The densities of states near the Fermi level given below for 13 crystals that contain vanadium were obtained from PBE calculations performed with CP2K. The structures employed here were taken from earlier relaxations performed with LDA. We note that the mean atomic mass follows from the composition and was not computed.

| crystal | mean atomic mass (u) | DOS within 0.2 eV of the Fermi level (states/eV per atom) |
|---|---|---|
| V2Si3CN4 (R-3m) | 25.4 | 0.39 |
| V2O5 (I4/mmm) | 26.0 | 0.28 |
| TiVO4 (I-4m2) | 27.1 | 0.48 |
| Ti3V2CN4 (R-3m) | 31.4 | 0.48 |
| ZrV4N5 (I4/mmm) | 36.5 | 0.65 |
| V2N (I4_1/amd) | 38.6 | 0.86 |
| Sr2VMoO6 (P4/mmm) | 41.8 | 0.35 |
| Zr3V2CN4 (R-3m) | 44.4 | 0.46 |
| VWO4 (Cmmm) | 49.8 | 0.56 |
| V3Ge (Pm-3n) | 56.4 | 1.47 |
| TaNbVC3 (I4mm) | 60.1 | 0.40 |
| TaNbVN3 (P3m1) | 61.1 | 0.13 |
| Hf3V2CN4 (R-3m) | 70.5 | 0.45 |

Across the table, the density of states near the Fermi level is highest for V3Ge (1.47 states/eV per atom) and lowest for TaNbVN3 (0.13 states/eV per atom). The mean atomic mass and the density of states near the Fermi level do not appear to be correlated in any obvious way for these crystals. The density of states near the Fermi level falls steadily on going down the group in the series Ti3V2CN4 0.48 states/eV per atom, Zr3V2CN4 0.46 states/eV per atom, Hf3V2CN4 0.45 states/eV per atom.